**Computed maximum shift of a host atom and outward shift of the neighbours of selected point defects in crystals that contain niobium**

For each of 8 point defects in crystals that contain niobium, the table records the maximum shift of a host atom and outward shift of the neighbours as calculated with SevenNet-l3i5 in SevenNet 0.13.0.

```
crystal    crystal structure                                                                    defect  max. shift of a host atom (Å)  mean outward shift of neighbours (Å)
TaNbV2O10                 Pm                                 O vacancy (site 8 of 8), cell of 27 atoms                          0.314                                 0.305
TaNb3O8                 Cmmm                                Nb vacancy (site 2 of 2), cell of 23 atoms                          0.285                                 0.173
Nb4VS8              P6_3/mmc                                 S vacancy (4-fold site), cell of 25 atoms                          0.217                                 0.100
TaNbRu6                 C2/m                                              Ta vacancy, cell of 31 atoms                          0.200                                -0.089
Zr3NbN4                 Cmmm                                Zr vacancy (site 1 of 2), cell of 31 atoms                          0.164                                 0.088
LiNbO3                   R3c                                              Li vacancy, cell of 39 atoms                          0.141                                 0.112
NbN                     Amm2  Nb vacancy, −0.75% biaxial strain in the (11-20) plane, cell of 31 atoms                          0.123                                 0.080
TaNbCo6                Fm-3m                                              Ta vacancy, cell of 31 atoms                          0.075                                -0.075
```

At one end of the range stands the O vacancy in TaNbV2O10, with a maximum shift of a host atom of 0.314 Å. At the other stands the Ta vacancy in TaNbCo6, with 0.075 Å. A larger maximum shift of a host atom generally goes with a larger outward shift of the neighbours in this table, with some exceptions. The tendency does not hold for the Ta vacancy in TaNbRu6 and the Li vacancy in LiNbO3. With a maximum shift of a host atom of 0.200 Å, the Ta vacancy in TaNbRu6 exceeds the Li vacancy in LiNbO3 (0.141 Å), while its outward shift of the neighbours of -0.089 Å is smaller than the 0.112 Å of the Li vacancy in LiNbO3. Splitting the table gives a mean maximum shift of a host atom of 0.247 Å for the 3 crystals that contain oxygen and of 0.156 Å for all others.